# Table of band gap and mean nearest-neighbour distance for crystals of space group R3m

Calculations with LDA in Quantum ESPRESSO 7.5 gave the band gap and mean nearest-neighbour distance shown here for 15 crystals of space group R3m. The mean atomic mass is not a calculated result. It follows from the chemical formula.

| crystal | mean atomic mass (u) | band gap (eV) | mean nearest-neighbour distance (Å) |
|---|---|---|---|
| ZnAlGaO4 | 32.30 | 2.1 | 1.906 |
| VBiC2 | 70.99 | 0.3 | 1.996 |
| GaAlP2 | 39.66 | 0.6 | 2.279 |
| MgZn3CdS5 | 49.32 | 1.6 | 2.323 |
| LiAlPBr | 36.20 | 0.0 | 2.330 |
| Ga4InP5 | 54.86 | 1.1 | 2.346 |
| Al3InAs4 | 61.93 | 0.9 | 2.453 |
| GaInAs2 | 83.60 | 0.0 | 2.476 |
| CrAgTeS | 79.88 | 0.0 | 2.521 |
| CdPbS2 | 95.93 | 1.0 | 2.566 |
| CdPbSe2 | 119.39 | 0.8 | 2.675 |
| MgCdTe2 | 97.98 | 1.2 | 2.764 |
| NaYAsBr | 66.68 | 1.9 | 2.842 |
| CdPbTe2 | 143.70 | 0.7 | 2.850 |
| RbKIBr | 82.84 | 3.7 | 3.296 |

In this set, the band gap shows no clear dependence on the mean nearest-neighbour distance. The 3 crystals that contain bromine have a mean band gap of 1.9 eV, the remaining ones a mean of 0.9 eV. Calculations of this kind do not show whether all of these crystals can be made. Some exist only on paper.